This table holds calculated volume per atom, density and band gap for 6 crystals that contain selenium. The calculations used MS-B86bl as implemented in VASP 6.6.1. The column of mean atomic mass comes from the chemical formula alone.

| crystal | volume per atom (Å³) | density (g/cm³) | band gap (eV) | mean atomic mass (u) |
|---|---|---|---|---|
| GaSe (rock salt) | 21.0 | 5.88 | 0.00 | 74.35 |
| BaSe (CsCl type) | 32.2 | 5.58 | 1.67 | 108.15 |
| Ga2Cu2Se3S (C2) | 21.3 | 5.21 | 0.43 | 66.94 |
| AlInSe2 (Pmmm) | 24.3 | 5.12 | 0.00 | 74.94 |
| AlInSe2 (Pmmn) | 25.4 | 4.90 | 0.29 | 74.94 |
| CaSe (CsCl type) | 24.9 | 3.97 | 1.26 | 59.52 |

In most cases, the band gap is larger where the volume per atom is larger. Compare AlInSe2 (Pmmm) and Ga2Cu2Se3S: volume per atom 24.3 Å³ against 21.3 Å³, band gap 0.00 eV against 0.43 eV. Despite the larger volume per atom, AlInSe2 (Pmmm) has the smaller band gap.